For 9 crystals that contain aluminium, we calculated the effective electron mass, density, band gap and effective hole mass with LDA, running VASP. Here is what came out.

| crystal | electron mass (mₑ) | density (g/cm³) | band gap (eV) | hole mass (mₑ) |
|---|---|---|---|---|
| Y2Sc6AlInN10 (P1) | 0.280 | 5.3 | 0.360 | 0.5 |
| Al2InSb2As (I-4m2) | 0.049 | 4.8 | 0.368 | 0.1 |
| Al3In3SbAs2P3 (P31m) | 0.115 | 4.5 | 0.465 | 0.2 |
| Al2Ga2P3N (I-42m) | 0.205 | 3.7 | 0.772 | 0.6 |
| YAlN2 (I4_1/amd) | 0.323 | 5.2 | 0.997 | 0.5 |
| LaScAl2O6 (P4/mmm) | 0.719 | 5.6 | 1.970 | 0.8 |
| Al2GaInN4 (P-42m) | 0.226 | 5.3 | 2.079 | 0.5 |
| AlCuO2 (R-3m) | 0.726 | 5.3 | 2.156 | 2.2 |
| CaHfAl2O6 (R32) | 0.764 | 6.5 | 3.969 | 0.9 |

Where the density is higher, the effective electron mass is usually larger too. Al2InSb2As and Al2Ga2P3N go against this. The density of Al2InSb2As is higher (4.8 g/cm³ versus 3.7 g/cm³), but its effective electron mass, 0.049 mₑ, is smaller than the 0.205 mₑ of Al2Ga2P3N. For the 3 crystals that contain oxygen, the density comes to 5.8 g/cm³ on average, against 4.8 g/cm³ for the remaining ones. CaHfAl2O6 comes out on top for density with 6.5 g/cm³, while Al2Ga2P3N sits at the bottom with 3.7 g/cm³.

As usual for LDA, the band gaps here are likely smaller than what is measured. Volumes from LDA tend to be a little smaller than measured ones, which makes the densities slightly too high.